Gallium-doped crystals that contain ruthenium: substitution energy and distance to the site's neighbours

This brief covers 7 gallium-doped crystals that contain ruthenium. The substitution energy and distance to the site's neighbours in the table come from my r2SCAN calculations in the unnamed plane-wave code.

```
crystal     crystal structure                      defect  substitution energy (eV)  mean distance to neighbours (Å)
Ru2B3                P6_3/mmc  Ga-doped, cell of 40 atoms                       2.1                           2.3326
NbAlRu2               Heusler  Ga-doped, cell of 32 atoms                       0.6                           2.6763
CaRu4Sn6                I-42m  Ga-doped, cell of 33 atoms                       0.5                           2.6364
Al2Ru                    Fddd  Ga-doped, cell of 48 atoms                       0.5                           2.6477
NiIr2RuSi8               Cmmm  Ga-doped, cell of 24 atoms                       2.6                           2.5883
Al12CuRu                 Amm2  Ga-doped, cell of 56 atoms                       0.3                           2.8342
Al3Ru2                 I4/mmm  Ga-doped, cell of 45 atoms                       0.6                           2.7741
```

On the whole, a larger distance to the site's neighbours mostly comes with a lower substitution energy here. Compare Ga-doped NbAlRu2 with Ga-doped CaRu4Sn6: Ga-doped NbAlRu2 has the larger distance to the site's neighbours (2.6763 Å versus 2.6364 Å), but a substitution energy (0.6 eV) that is higher than that of Ga-doped CaRu4Sn6 (0.5 eV). For substitution energy, the range runs from 0.3 eV for Ga-doped Al12CuRu up to 2.6 eV for Ga-doped NiIr2RuSi8. For the 4 entries that contain aluminium, the mean substitution energy comes to 0.5 eV. For the others it is 1.7 eV. Defect energies are for neutral defects, with atoms exchanged with the pure elements.